### Product of resistivity and mean free path, formation energy and mean nearest-neighbour distance computed for a set of crystals of two elements

The product of resistivity and mean free path, formation energy and mean nearest-neighbour distance of 6 crystals of two elements were computed at the r2SCAN level with the unnamed code. The table below collects the results. The mean atomic mass followed from the formula and was not part of the calculated results.

<table>
<tr><th>crystal</th><th>resistivity × mean free path (×10⁻¹⁶ Ω m²)</th><th>mean atomic mass (u)</th><th>formation energy (eV/atom)</th><th>mean nearest-neighbour distance (Å)</th></tr>
<tr><td>ZrTe (NiAs type)</td><td>33.3</td><td>109.4</td><td>−0.963</td><td>2.931</td></tr>
<tr><td>CaSi2 (I4_1/amd)</td><td>22.5</td><td>32.1</td><td>−0.406</td><td>2.555</td></tr>
<tr><td>YPt2 (cubic Laves)</td><td>18.0</td><td>159.7</td><td>−1.187</td><td>2.859</td></tr>
<tr><td>AlCu (P3m1)</td><td>10.7</td><td>45.3</td><td>−0.032</td><td>2.539</td></tr>
<tr><td>TaMo3 (Cmmm)</td><td>9.0</td><td>117.2</td><td>−0.074</td><td>2.720</td></tr>
<tr><td>Al5Ag (P2/m)</td><td>7.7</td><td>40.5</td><td>0.016</td><td>2.811</td></tr>
</table>

Crystals with a larger product of resistivity and mean free path mostly had a lower formation energy. ZrTe was an exception when compared with YPt2. Its product of resistivity and mean free path was larger, 33.3 ×10⁻¹⁶ Ω m² against 18.0 ×10⁻¹⁶ Ω m², and yet its formation energy was higher, −0.963 eV/atom against −1.187 eV/atom. The calculated product of resistivity and mean free path was largest for ZrTe (33.3 ×10⁻¹⁶ Ω m²) and smallest for Al5Ag (7.7 ×10⁻¹⁶ Ω m²).